Computed band gap and volume per atom for crystals that contain tellurium

The band gap and volume per atom reported here for 15 crystals that contain tellurium are calculated values. They were obtained with VASP, using HSE06. Unlike the other columns, the mean atomic mass is not obtained from the calculations but from the formula of each crystal.

```
crystal,structure,band gap (eV),mean atomic mass (u),volume per atom (Å³)
Sn4TeSeS6,R3m,1.076,72.8,25.3
Zn6TeS5,P31m,2.817,56.7,21.3
Ga2TeSe2,P1,2.050,85.0,27.8
MgAg2SnTe4,I-4,1.143,108.6,33.7
MgCd2Te3,P3m1,1.909,105.3,34.8
MgTe,zinc blende,3.256,76.0,33.7
LaAuTe2,Pnnm,1.998,147.8,35.0
AlTe,rock salt,0.000,77.3,24.5
GaInTe2,I4/mcm,0.197,109.9,30.7
AgInTe2,I-42d,0.986,119.5,34.2
InAgTeSe,I2_12_12_1,0.977,107.3,31.1
MgZn2Al3Sb3Te3,Cm,2.183,82.0,29.9
KLiMgTe2,I-4m2,3.003,65.1,31.1
Li2SnTe3,Cc,1.778,85.9,32.6
Na3TeF,Pm-3m,3.110,43.1,20.6
```

With 35.0 Å³, LaAuTe2 has the largest volume per atom of all crystals in the table, whereas the volume per atom of Na3TeF is smallest, at 20.6 Å³. In general, a larger volume per atom is accompanied by a higher mean atomic mass. One deviation from the trend is found when MgTe is compared with GaInTe2: with a larger volume per atom (33.7 Å³ against 30.7 Å³), MgTe nevertheless has a mean atomic mass that is lower (76.0 u against 109.9 u).